**Gap between filled and empty levels and maximum atomic spin moment of point defects in crystals that contain molybdenum**

The following table brings together 12 point defects in crystals that contain molybdenum, with gap between filled and empty levels and maximum atomic spin moment for each, as calculated with HSE06 in the program VASP. These calculations started from structures already relaxed with r2SCAN+rVV10.

| crystal | crystal structure | defect | gap between filled and empty levels (eV) | max. spin moment of an atom (μB) |
|---|---|---|---|---|
| W2Mo2TeSe7 | Cm | Mo-on-Se antisite (site 1 of 7), cell of 24 atoms | 0.94 | 2.06 |
| WMo3Se8 | Pmm2 | Mo-on-Se antisite (site 4 of 4), cell of 24 atoms | 0.92 | 2.25 |
| WMo3Te5S3 | Cm | F-doped, cell of 24 atoms | 0.64 | 0.94 |
| Mo2Te3Se | P3m1 | Te vacancy (site 3 of 3), cell of 23 atoms | 0.32 | 0.04 |
| MoSe2 | P6_3/mmc | Co-doped, cell of 24 atoms | 0.16 | 1.90 |
| MoO3 | Pnma | 25% Ag | 0.08 | 0.84 |
| MoS2 | P6_3/mmc | Co-doped, cell of 24 atoms | 0.04 | 1.85 |
| MoTe2 | P6_3/mmc | Sn-doped, cell of 24 atoms | 0.00 | 0.00 |
| WMoTe4 | P-6m2 | Sc-doped, cell of 24 atoms | 0.00 | 0.36 |
| WMoSe4 | P-6m2 | Ga-doped, cell of 24 atoms | 0.00 | 0.11 |
| WMo2Te4Se2 | P-6m2 | H interstitial, cell of 37 atoms | 0.00 | 0.53 |
| Mo2TeSe2S | P3m1 | 25% Cl | 0.00 | 0.87 |

Taken as a group, the 6 crystals that contain tungsten reach an average gap between filled and empty levels of 0.42 eV, whereas the rest average 0.10 eV. Broadly speaking, a larger gap between filled and empty levels goes hand in hand with a larger maximum atomic spin moment in this table. The comparison between the Te vacancy in Mo2Te3Se and Mo2TeSe2S with 25% Cl breaks the pattern. The gap between filled and empty levels is 0.32 eV for the Te vacancy in Mo2Te3Se and 0.00 eV for Mo2TeSe2S with 25% Cl, but the maximum atomic spin moment of the Te vacancy in Mo2Te3Se, 0.04 μB, is smaller than the 0.87 μB found for Mo2TeSe2S with 25% Cl.